# Crystals of space group P3m1 compared by volume per atom, density and formation energy

For 9 crystals of space group P3m1, the volume per atom, density and formation energy were calculated with PBE, using the unnamed plane-wave code. The results are collected in the table that follows. The mean atomic mass in the table is not a result of the calculations. It follows directly from the chemical formula.

```
crystal,volume per atom (Å³),density (g/cm³),mean atomic mass (u),formation energy (eV/atom)
Hf2Si4Ge5C,18.6,6.29,70.4,0.3162
TaVC2,12.6,8.46,64.0,-0.0506
Cu3SeS2,18.7,4.94,55.6,-0.1661
TiSi3C4,11.2,3.35,22.5,-0.1831
Ga4P3N,18.5,4.32,48.2,-0.2553
Cd3TeS2,29.2,5.01,88.2,-0.5499
Cd6TeSe5,30.8,5.38,99.7,-0.5898
NaGaInCuO4,13.6,5.13,41.9,-1.2851
Hf5NbCN5,11.7,12.58,89.0,-1.4510
```

- There is a general tendency for the density to be higher where the mean atomic mass is higher.
- One departure from the rule concerns Cu3SeS2 and NaGaInCuO4. Although Cu3SeS2 has the higher mean atomic mass (55.6 u, compared with 41.9 u), its density of 4.94 g/cm³ is lower than the 5.13 g/cm³ of NaGaInCuO4.
- Density is the mean atomic mass divided by the volume per atom. For Cu3SeS2 the volume per atom is 18.7 Å³, while for NaGaInCuO4 it is 13.6 Å³, and this difference more than offsets the heavier atoms of Cu3SeS2, making it the less dense crystal.
- The comparison of Cd3TeS2 with TaVC2 yields a further exception. Here Cd3TeS2 shows the higher mean atomic mass, 88.2 u against 64.0 u for TaVC2, and still its density is lower, namely 5.01 g/cm³ rather than 8.46 g/cm³.
- With a volume per atom of 29.2 Å³, against 12.6 Å³ for TaVC2, the atoms of Cd3TeS2 are spread out enough to make it the less dense of the two, even though they are heavier.
- Although their mean atomic masses are almost equal (88.2 u for Cd3TeS2, 89.0 u for Hf5NbCN5), the two differ markedly in density, at 5.01 g/cm³ and 12.58 g/cm³.
- For the 4 members of the table that contain carbon, the mean density comes to 7.67 g/cm³. The other crystals reach a mean of 4.96 g/cm³.